**Band gap and ionisation energy, calculated for films with (11-20) faces**

Calculated values of band gap and ionisation energy are given for 8 films with (11-20) faces. The calculations used HSE06@PBE in GPAW. Before the calculations, the structures were relaxed using r2SCAN.

| crystal | crystal structure | film | band gap (eV) | ionisation energy (eV) |
|---|---|---|---|---|
| KIO3(11-20) | R3m | 12.3 Å | 4.2 | 6.810 |
| MgCdS2(11-20) | P3m1 | 4.1 Å | 3.9 | 7.171 |
| MgCdTe2(11-20) | R3m | 4.6 Å | 3.1 | 6.138 |
| ZnCdSe2(11-20) | R3m | 4.1 Å | 3.0 | 6.435 |
| CdPbTeS(11-20) | R3m | 6.3 Å | 2.5 | 5.449 |
| ZnCdTeSe(11-20) | R3m | 8.6 Å | 2.2 | 5.989 |
| Cs2O(11-20) | R-3m | 8.3 Å | 2.0 | 3.184 |
| BaCd2P2(11-20) | P-3m1 | 8.9 Å | 1.3 | 4.215 |

As a tendency, a higher ionisation energy goes with a larger band gap. Compare MgCdS2(11-20) with KIO3(11-20): the ionisation energy is 7.171 eV against 6.810 eV, so higher for MgCdS2(11-20), while the band gap of MgCdS2(11-20) is smaller, 3.9 eV against 4.2 eV. Values of band gap range from 1.3 eV for BaCd2P2(11-20) to 4.2 eV for KIO3(11-20).